### The minimum direct gap and volume per atom of crystals that contain oxygen

Using PBEsol in VASP, I worked out the minimum direct gap and volume per atom for 17 crystals that contain oxygen, and these calculated values make up the table below. These results do not show whether all of the crystals can be made in practice, and some of them have only been proposed on paper.

```
crystal           structure  minimum direct gap (eV)  volume per atom (Å³)
NaLiHf4Bi2O12            Pm                     3.61                12.749
TiIr2WO8               Cmm2                     0.73                10.842
Ge3SnO8                 R-3                     1.19                 9.315
CaLiSnHO4              P2_1                     2.70                12.342
LaTaO4               Cmc2_1                     3.40                13.507
Y2WSiO8                 I-4                     3.03                11.471
ZnBe3SeO3                Pm                     0.32                10.852
Hf2Cd3SnO9             P3m1                     0.39                13.610
Ta2PbBi2O9           I4/mmm                     2.69                13.439
Ta2CuAgO6               R32                     0.80                11.430
MgHfO3                 Pnma                     4.49                11.132
WO3                    Imma                     0.65                13.521
CaInAsO              P6_3mc                     0.75                20.951
Ta2Te2O9               Fdd2                     3.00                13.829
CeTeO          half-Heusler                     0.81                24.258
CaZnO2                P-6m2                     1.17                13.793
YInH6O6                 P-6                     2.95                 8.374
```

The minimum direct gap ranges from 0.32 eV for ZnBe3SeO3 up to 4.49 eV for MgHfO3. No clear trend links the minimum direct gap to the volume per atom in this set of results. Although the volume per atom of LaTaO4 (13.507 Å³) is very close to that of WO3 (13.521 Å³), the minimum direct gap is quite different: 3.40 eV against 0.65 eV.